The table lists the effective electron mass, volume per atom, minimum direct gap and density of 9 crystals that contain gallium. All values were calculated with vdW-DF-cx in SIESTA.

```
crystal              electron mass (mₑ)  volume per atom (Å³)  minimum direct gap (eV)  density (g/cm³)
Ga6In2Te3Se5 (P3m1)               0.067                 28.55                      0.3              5.2
GaInSe2 (P6_3mc)                  0.069                 27.14                      0.3              5.2
Ga4TeSe3 (P3m1)                   0.084                 26.67                      0.5              5.0
GaAlAs2 (Cm)                      0.071                 23.56                      0.9              4.3
GaInS2 (P6_3mc)                   0.148                 23.90                      1.0              4.3
GaCuS2 (R-3m)                     0.317                 19.61                      1.4              4.2
GaAlN2 (Cm)                       0.236                 11.13                      2.9              4.7
Lu2AlGaO6 (Cm)                    0.349                 11.74                      3.2              7.7
SrLaGaO4 (I4mm)                   0.744                 13.36                      3.6              6.4
```

In most cases, a larger effective electron mass goes with a larger minimum direct gap. The trend does not hold for Ga4TeSe3 relative to GaAlAs2. The effective electron mass is larger for Ga4TeSe3 (0.084 mₑ) than for GaAlAs2 (0.071 mₑ). The minimum direct gap of Ga4TeSe3 (0.5 eV) is nonetheless smaller than that of GaAlAs2 (0.9 eV). Averaged over the 3 crystals that contain selenium, the effective electron mass is 0.073 mₑ. For the rest of the table the mean is 0.311 mₑ.